Results for point defects in crystals that contain oxygen: maximum gap near the Fermi level and distance to the site's neighbours

Each of the 17 point defects in crystals that contain oxygen in the table was calculated with r2SCAN in the unnamed plane-wave code, and the table gives the resulting maximum gap near the Fermi level and distance to the site's neighbours.

| crystal | crystal structure | defect | max. gap near the Fermi level (eV) | mean distance to neighbours (Å) |
|---|---|---|---|---|
| InCuO2 | C2/m | Zn-doped, +0.75% biaxial strain in the (11-20) plane, cell of 36 atoms | 0.5 | 1.826 |
| WO3 | P6/mmm | 11.1% Pt | 0.5 | 1.917 |
| SrRuP2O8 | C2/m | Si-doped, cell of 36 atoms | 0.9 | 1.623 |
| Tl2O | – | F-doped, sheet, cell of 36 atoms | 1.0 | 2.665 |
| In2O3 | R-3c | Pd-doped, cell of 30 atoms | 1.4 | 2.131 |
| PbTiO3 | P4mm | Cd-doped, cell of 40 atoms | 2.3 | 2.213 |
| BaIn2O4 | P2_1/m | Tl-doped, cell of 28 atoms | 2.4 | 2.298 |
| CaAl2O4 | P2_1/m | Bi-doped, cell of 28 atoms | 2.5 | 2.601 |
| Al4SnO8 | C2/m | N-doped, cell of 39 atoms | 2.7 | 2.007 |
| Sr2SnO4 | Cmce | Pb-doped, cell of 28 atoms | 3.0 | 2.145 |
| BaWO4 | I4_1/a | 12.5% Se | 3.5 | 2.327 |
| CaMoO4 | I4_1/a | W-doped, cell of 48 atoms | 3.8 | 1.788 |
| La2O3 | P-3m1 | Cl-doped, cell of 30 atoms | 4.0 | 2.751 |
| Sc2O3 | C2/m | Cl-doped, cell of 30 atoms | 4.0 | 2.521 |
| HfO2 | P2_1/c | 12.5% Cd | 4.3 | 2.276 |
| LaNbO4 | I4_1/a | Ge-doped, cell of 48 atoms | 4.5 | 1.778 |
| BeO | wurtzite | H-doped, cell of 72 atoms | 5.6 | 1.770 |

Of the crystals in the table, 3 contain indium. Their mean maximum gap near the Fermi level is 1.4 eV, against 3.0 eV for the others. No clear connection between distance to the site's neighbours and maximum gap near the Fermi level can be seen among these crystals.